### Crystals that contain rhodium and their computed density, mean nearest-neighbour distance and formation energy

The table lists density, mean nearest-neighbour distance and formation energy for 9 crystals that contain rhodium. All values were calculated with MACE-MPA-0 in MACE.

\begin{tabular}{lrrrr}
\hline
crystal & structure & density (g/cm³) & mean nearest-neighbour distance (Å) & formation energy (eV/atom) \\
\hline
VRh3 & Cu3Au type & 10.718 & 2.70 & -0.376 \\
RhRu & P-3m1 & 12.137 & 2.65 & 0.002 \\
Co4PdPt2Rh & P2/m & 12.881 & 2.64 & 0.017 \\
Al4CuRh & I422 & 4.984 & 2.57 & -0.483 \\
TiAl8CuRh2 & Cmmm & 4.202 & 2.57 & -0.362 \\
CuRh2Se4 & spinel & 6.864 & 2.46 & -0.403 \\
RhSi & Pnma & 7.765 & 2.43 & -0.834 \\
CoNiRh4S8 & F-43m & 5.733 & 2.23 & -0.464 \\
Ta3RhO8 & P2/m & 8.866 & 1.97 & -2.463 \\
\hline
\end{tabular}

As a tendency, a larger mean nearest-neighbour distance goes with a higher formation energy. One exception involves VRh3 and Co4PdPt2Rh. Of the two, VRh3 has the larger mean nearest-neighbour distance, 2.70 Å to 2.64 Å. Its formation energy, at -0.376 eV/atom, is lower than the 0.017 eV/atom of Co4PdPt2Rh.